In this exercise we examine 10 crystals of space group R3m. The table reports their formation energy and mean nearest-neighbour distance, each calculated with PBEsol as implemented in VASP.

```
crystal,formation energy (eV/atom),mean nearest-neighbour distance (Å)
GePb5C4,1.304,2.3320
TiCdSb2,0.120,2.7488
Bi7As,0.031,2.9436
Al2Ga3Sb5,-0.109,2.6524
Hg5SeS4,-0.174,2.5601
Ga4In3As5P2,-0.247,2.4596
CdHg4Se5,-0.270,2.6548
ZnCd7Te4S4,-0.445,2.5884
SrZrPd2Bi2,-0.699,2.7611
Na2ZrAlBO6,-2.556,1.7746
```

For these crystals, knowing the formation energy tells us little about the mean nearest-neighbour distance. Among these crystals, Bi7As has the largest mean nearest-neighbour distance and Na2ZrAlBO6 the smallest.